The table below lists the formation energy, lattice parameter a and density of 13 crystals of space group R3 that contain oxygen, calculated with SevenNet-0 in SevenNet. The mean atomic mass needs no calculation, since the formula alone fixes it.

| crystal | formation energy (eV/atom) | mean atomic mass (u) | a (Å) | density (g/cm³) |
|---|---|---|---|---|
| Zn5CdO6 | −1.39 | 44.61 | 5.8050 | 5.658 |
| TiCu2SnO6 | −1.53 | 38.97 | 5.2687 | 5.718 |
| GaIn3O6 | −1.64 | 51.02 | 5.4536 | 6.824 |
| TiZn2SnO6 | −1.96 | 39.33 | 5.2600 | 5.771 |
| LiNb2HO6 | −2.13 | 28.98 | 4.8956 | 4.755 |
| LiNb2AgO6 | −2.14 | 39.66 | 5.4633 | 5.388 |
| KLiNb2O6 | −2.45 | 32.78 | 5.6481 | 4.139 |
| ScAlGa2O6 | −2.55 | 30.74 | 5.0643 | 5.024 |
| MgTi2GeO6 | −2.56 | 28.87 | 5.2146 | 4.239 |
| K2Li2Ta3NbO12 | −2.62 | 45.99 | 5.6127 | 5.959 |
| LiHf2BiO6 | −2.75 | 66.89 | 5.6372 | 8.428 |
| LaYScSbO6 | −2.87 | 49.05 | 5.8998 | 5.392 |
| BaSrScNbO6 | −3.11 | 45.88 | 5.8372 | 5.428 |

Looking at the lattice parameter a, LiNb2HO6 is at the low end of the table with 4.8956 Å and LaYScSbO6 at the high end with 5.8998 Å. Crystals with a larger lattice parameter a mostly have a higher mean atomic mass as well. Zn5CdO6 does not fit this tendency. Its lattice parameter a is larger than that of GaIn3O6 (5.8050 Å against 5.4536 Å), yet its mean atomic mass is lower (44.61 u against 51.02 u). KLiNb2O6 and LiNb2AgO6 are a further exception. KLiNb2O6 has the larger lattice parameter a (5.6481 Å against 5.4633 Å), yet its mean atomic mass is lower (32.78 u against 39.66 u). With a lattice parameter a of 5.6481 Å, KLiNb2O6 is very close to LiHf2BiO6 at 5.6372 Å. In mean atomic mass, however, the two are well apart, at 32.78 u and 66.89 u.